Table of densities for crystals that contain selenium

The table listed the densities of 10 crystals that contain selenium, calculated with PBE in the unnamed code. The column of mean atomic masses was obtained from the formulas, not from the calculations.

```
crystal            density (g/cm³)  mean atomic mass (u)
Mg5Se (P-3m1)                  2.3                 33.42
Na3YbGeSe (P4mm)               3.6                 65.60
TiSe3 (ReO3 type)              3.9                 71.20
TiSe3 (P-62m)                  4.9                 71.20
Zn2CdSe3 (P6mm)                5.3                 80.01
InSe (rock salt)               6.2                 96.90
SnSe (Pnma)                    5.8                 98.84
Pt2SnSe3 (P6mm)                8.4                124.30
WSe (zinc blende)              9.5                131.41
W3Se2 (P-3m1)                 13.2                141.89
```

Of the crystals listed, W3Se2 had the highest density, 13.2 g/cm³, and Mg5Se had the lowest density, 2.3 g/cm³. The crystals with the higher density generally also had the higher mean atomic mass.

The tendency did not hold for InSe and SnSe. With a higher density (6.2 g/cm³ against 5.8 g/cm³), InSe nevertheless had the lower mean atomic mass of the two (96.90 u against 98.84 u). Despite having heavier atoms, SnSe was less dense than InSe. Each atom took up 28.3 Å³, against 25.9 Å³ for InSe, and this explained the result.